**Films that contain copper and their calculated mean nearest-neighbour distance and surface energy**

For 18 films that contain copper we calculated the mean nearest-neighbour distance and surface energy with MEAM in LAMMPS 22 Jul 2025, and the table collects the results.

```json
[
  {"crystal": "Cu2Pt(010)", "crystal structure": "P2_1/m", "film": "4.0 Å", "mean nearest-neighbour distance (Å)": 2.47, "surface energy (J/m²)": 1.710},
  {"crystal": "NiCu5(100)", "crystal structure": "C2/m", "film": "15.0 Å", "mean nearest-neighbour distance (Å)": 2.50, "surface energy (J/m²)": 1.442},
  {"crystal": "Co2Cu(10-10)", "crystal structure": "P-3m1", "film": "4.3 Å", "mean nearest-neighbour distance (Å)": 2.40, "surface energy (J/m²)": 1.803},
  {"crystal": "Cu4Pd(010)", "crystal structure": "I4/m", "film": "5.5 Å", "mean nearest-neighbour distance (Å)": 2.52, "surface energy (J/m²)": 1.508},
  {"crystal": "Ni2Cu3(110)", "crystal structure": "I4/mmm", "film": "5.3 Å", "mean nearest-neighbour distance (Å)": 2.48, "surface energy (J/m²)": 1.533},
  {"crystal": "CoCu(11-20)", "crystal structure": "WC type", "film": "8.7 Å", "mean nearest-neighbour distance (Å)": 2.44, "surface energy (J/m²)": 1.694},
  {"crystal": "Cu3Pd(311)", "crystal structure": "Cu3Au type", "film": "4.4 Å", "mean nearest-neighbour distance (Å)": 2.45, "surface energy (J/m²)": 1.509},
  {"crystal": "CoCu4(100)", "crystal structure": "C2/m", "film": "3.6 Å", "mean nearest-neighbour distance (Å)": 2.49, "surface energy (J/m²)": 1.450},
  {"crystal": "CuPd3(100)", "crystal structure": "I4/mmm", "film": "7.6 Å", "mean nearest-neighbour distance (Å)": 2.61, "surface energy (J/m²)": 1.649},
  {"crystal": "NiCu2(010)", "crystal structure": "Immm", "film": "7.2 Å", "mean nearest-neighbour distance (Å)": 2.49, "surface energy (J/m²)": 1.512},
  {"crystal": "CoCu2(311)", "crystal structure": "fluorite", "film": "6.6 Å", "mean nearest-neighbour distance (Å)": 2.38, "surface energy (J/m²)": -0.018},
  {"crystal": "NiCu3(11-20)", "crystal structure": "R-3m", "film": "3.7 Å", "mean nearest-neighbour distance (Å)": 2.43, "surface energy (J/m²)": 1.512},
  {"crystal": "CoCu3(11-20)", "crystal structure": "R-3m", "film": "5.0 Å", "mean nearest-neighbour distance (Å)": 2.44, "surface energy (J/m²)": 1.530},
  {"crystal": "Cu3Pt(111)", "crystal structure": "Cu3Au type", "film": "4.2 Å", "mean nearest-neighbour distance (Å)": 2.55, "surface energy (J/m²)": 1.370},
  {"crystal": "Cu5Pt(001)", "crystal structure": "P2/m", "film": "12.5 Å", "mean nearest-neighbour distance (Å)": 2.55, "surface energy (J/m²)": 1.087},
  {"crystal": "NiCu(110)", "crystal structure": "P4/mmm", "film": "15.7 Å", "mean nearest-neighbour distance (Å)": 2.50, "surface energy (J/m²)": 1.575},
  {"crystal": "Cu4Pt(001)", "crystal structure": "Immm", "film": "6.5 Å", "mean nearest-neighbour distance (Å)": 2.50, "surface energy (J/m²)": 1.364},
  {"crystal": "CuPt(11-20)", "crystal structure": "R-3m", "film": "5.4 Å", "mean nearest-neighbour distance (Å)": 2.52, "surface energy (J/m²)": 1.955}
]
```

The surface energy and the mean nearest-neighbour distance seem unrelated for these crystals, at least in any way the table makes clear. If you scan the mean nearest-neighbour distance column, the top value belongs to CuPd3(100) with 2.61 Å and the bottom value to CoCu2(311) with 2.38 Å.